## Computed formation energy and elastic constant C12 for crystals that contain lanthanum

For 13 crystals that contain lanthanum, the following table gives the formation energy and elastic constant C12 as calculated with PET-MAD-S 1.6 in UPET. The mean atomic mass is not a result of the calculations. It follows directly from the formula.

| crystal | structure | formation energy (eV/atom) | mean atomic mass (u) | C12 (GPa) |
|---|---|---|---|---|
| LaCuSbCl | R3m | -0.780 | 89.92 | 13.5 |
| NaCaLaI6 | P312 | -1.865 | 107.04 | 13.8 |
| La3ScC | Pm-3m | 0.017 | 94.74 | 18.5 |
| Sr2LaIn | Heusler | -0.052 | 107.24 | 20.1 |
| LaAl3Pd | I4mm | -0.764 | 65.26 | 34.4 |
| LaSn3 | Cu3Au type | -0.592 | 123.76 | 37.5 |
| La2Br3F3 | P-6 | -3.412 | 71.82 | 39.5 |
| La2Be3Sb4 | P-6m2 | -0.420 | 87.99 | 46.0 |
| LaB5C | P4mm | -0.425 | 29.28 | 50.2 |
| LaZnHg2 | Heusler | -0.386 | 151.37 | 61.5 |
| LaAl3C3 | P6_3/mmc | -0.310 | 36.56 | 63.6 |
| La2GaAu4Sb | R-3m | -0.721 | 157.15 | 83.4 |
| La2ZrS2N2 | P-6m2 | -1.702 | 65.88 | 100.8 |

We looked for a connection between the mean atomic mass and the elastic constant C12 in these data, but there is no clear one. Of all the crystals in the table, La2ZrS2N2 has the highest elastic constant C12 at 100.8 GPa, while LaCuSbCl has the lowest elastic constant C12 at 13.5 GPa.